Listed below are the mean nearest-neighbour distance, minimum optical phonon frequency, formation energy and bulk modulus of 14 crystals that contain mercury. None of the values is taken from experiment: each was calculated with PBEsol, with VASP used for the runs.

<table>
<tr><th>crystal</th><th>structure</th><th>mean nearest-neighbour distance (Å)</th><th>min. optical phonon at Γ (cm⁻¹)</th><th>formation energy (eV/atom)</th><th>bulk modulus (GPa)</th></tr>
<tr><td>NaNdMgHg</td><td>F-43m</td><td>3.2365</td><td>69</td><td>-0.127</td><td>30.8</td></tr>
<tr><td>Ac2ZnHg</td><td>Heusler</td><td>3.3876</td><td>65</td><td>-0.376</td><td>49.6</td></tr>
<tr><td>CdHg2S3</td><td>Imm2</td><td>2.5347</td><td>26</td><td>-0.321</td><td>60.6</td></tr>
<tr><td>CdHg4S5</td><td>Imm2</td><td>2.5406</td><td>23</td><td>-0.262</td><td>60.4</td></tr>
<tr><td>Zn3HgTe4</td><td>P3m1</td><td>2.6529</td><td>23</td><td>-0.312</td><td>47.5</td></tr>
<tr><td>Hg2SeS</td><td>Pmc2_1</td><td>2.5799</td><td>20</td><td>-0.180</td><td>55.0</td></tr>
<tr><td>ZnHg2Te2S</td><td>P3m1</td><td>2.5723</td><td>18</td><td>-0.246</td><td>48.7</td></tr>
<tr><td>Cd4Hg2Te3Se3</td><td>P3m1</td><td>2.6976</td><td>18</td><td>-0.354</td><td>45.8</td></tr>
<tr><td>Hg5Te4S</td><td>Imm2</td><td>2.7072</td><td>18</td><td>-0.137</td><td>43.9</td></tr>
<tr><td>Cd4HgTe5</td><td>R3m</td><td>2.8127</td><td>18</td><td>-0.329</td><td>41.7</td></tr>
<tr><td>Hg4Te3Se</td><td>P3m1</td><td>2.7612</td><td>17</td><td>-0.141</td><td>43.2</td></tr>
<tr><td>Hg3TeSeS</td><td>Imm2</td><td>2.6463</td><td>16</td><td>-0.154</td><td>50.1</td></tr>
<tr><td>Hg4TeSe2S</td><td>P3m1</td><td>2.6405</td><td>16</td><td>-0.154</td><td>49.4</td></tr>
<tr><td>Hg4TeSe3</td><td>P-43m</td><td>2.6897</td><td>13</td><td>-0.178</td><td>48.6</td></tr>
</table>

The highest bulk modulus in the table is found for CdHg2S3, at 60.6 GPa, and the lowest bulk modulus for NaNdMgHg, at 30.8 GPa. The mean nearest-neighbour distance and the bulk modulus are seen to move in opposite directions in most cases, so that crystals with a larger mean nearest-neighbour distance tend to show a lower bulk modulus. If Ac2ZnHg is compared with Cd4Hg2Te3Se3, the tendency is seen to be reversed. The mean nearest-neighbour distance of Ac2ZnHg (3.3876 Å) is larger than that of Cd4Hg2Te3Se3 (2.6976 Å), whereas its bulk modulus (49.6 GPa) is higher than that of Cd4Hg2Te3Se3 (45.8 GPa). The 7 crystals that contain sulfur have a mean bulk modulus of 52.6 GPa, whereas the mean for the others is 43.9 GPa.